Table of maximum shift of a host atom, outward shift of the neighbours and defect formation energy for point defects in crystals that contain oxygen

For 9 point defects in crystals that contain oxygen, the maximum shift of a host atom, outward shift of the neighbours and defect formation energy were calculated with PET-OMat-S+D3(BJ) using UPET 0.3.1 and are given below.

```
crystal    crystal structure                                                                      defect  max. shift of a host atom (Å)  mean outward shift of neighbours (Å)  defect formation energy (eV)
ZrHf3O8                I-42m                                  Hf vacancy (site 1 of 2), cell of 23 atoms                           0.20                                 0.154                          16.7
SiGe3O8                 P2/m                                                Si vacancy, cell of 47 atoms                           0.23                                 0.156                          14.1
ScAl2InO6                 R3                                  Al vacancy (site 1 of 2), cell of 39 atoms                           0.26                                 0.223                          11.9
Al3InO6                   R3                                  Al vacancy (site 1 of 3), cell of 39 atoms                           0.43                                 0.205                          11.6
ZnCO3                   R-3c                                                Zn vacancy, cell of 39 atoms                           0.18                                 0.132                           5.4
RbNbO3                  P4mm                                                Rb vacancy, cell of 29 atoms                           0.11                                 0.064                           4.1
LaYAl2O6                 R32                                          Y-on-Al antisite, cell of 40 atoms                           0.32                                 0.201                           1.4
TiSiO4                  Cmmm  Si-on-Ti antisite, −2% biaxial strain in the (001) plane, cell of 24 atoms                           0.14                                -0.107                           1.2
Cd2GeSnO6                 R3                                         Sn-on-Ge antisite, cell of 40 atoms                           0.17                                 0.133                           0.0
```

With 0.223 Å, the outward shift of the neighbours of the Al vacancy in ScAl2InO6 is the largest in the table. That of the Si-on-Ti antisite in TiSiO4, -0.107 Å, is the smallest. A general tendency is observed for the maximum shift of a host atom and the outward shift of the neighbours to rise together. One departure is seen for the Al vacancy in Al3InO6, whose maximum shift of a host atom of 0.43 Å is larger than the 0.26 Å of the Al vacancy in ScAl2InO6, while its outward shift of the neighbours of 0.205 Å is smaller than the 0.223 Å of the Al vacancy in ScAl2InO6.

Defect energies are stated for neutral defects, with atoms exchanged with the pure elements.